Films with (11-20) faces that contain tin: calculated minimum direct gap, ionisation energy and electron affinity

This table gives minimum direct gap, ionisation energy and electron affinity for 15 films with (11-20) faces that contain tin. The values are not measured. They were calculated with PBE, using CP2K. Before these calculations, the structures had been relaxed with PBEsol, which is a different method.

```
crystal              crystal structure                    film  minimum direct gap (eV)  ionisation energy (eV)  electron affinity (eV)
SnC(11-20)                    wurtzite         5.3 Å, H-capped                     3.81                     4.8                   1.651
Si3Sn(11-20)                      P3m1         6.0 Å, H-capped                     2.58                     5.2                   2.985
Si2GeSn(11-20)                    P3m1         8.1 Å, H-capped                     1.62                     4.4                   3.071
SiSn(11-20)                       P3m1         8.5 Å, H-capped                     1.35                     4.7                   3.315
Mg3Zn5Sn2O10(11-20)                  –  8 Å, Sn at the surface                     2.02                     5.3                   3.400
SiGe2Sn(11-20)                    P3m1         8.2 Å, H-capped                     1.42                     4.8                   3.477
SnPbSeS(11-20)                    P3m1                   4.1 Å                     1.68                     4.9                   3.510
SnPb4Se5(11-20)                   R-3m                   8.6 Å                     0.86                     4.6                   3.735
GeSnTe2(11-20)                     R3m                  10.7 Å                     0.54                     4.3                   3.888
Ge4SnTe4Se(11-20)                  R3m                   4.2 Å                     0.65                     4.5                   3.888
SnGeSiC(11-20)                    P3m1                   3.7 Å                     0.74                     4.7                   4.011
CdSnSb2(11-20)                     R3m                   4.6 Å                     0.83                     4.9                   4.175
Ge2SnTe2Se(11-20)                 P3m1                   6.3 Å                     0.62                     4.6                   4.175
GeSn3C2(11-20)                    P3m1                   3.8 Å                     0.73                     4.9                   4.241
MgSnAs2(11-20)                     R3m                   8.6 Å                     0.65                     5.1                   4.461
```

The electron affinity and the minimum direct gap tend to move in opposite directions: a larger electron affinity usually goes with a smaller minimum direct gap. Compare GeSn3C2(11-20) and GeSnTe2(11-20). GeSn3C2(11-20) has the larger electron affinity, 4.241 eV against 3.888 eV. Its minimum direct gap, however, is larger: 0.73 eV against 0.54 eV. The minimum direct gap is largest for SnC(11-20), at 3.81 eV, and smallest for GeSnTe2(11-20), at 0.54 eV.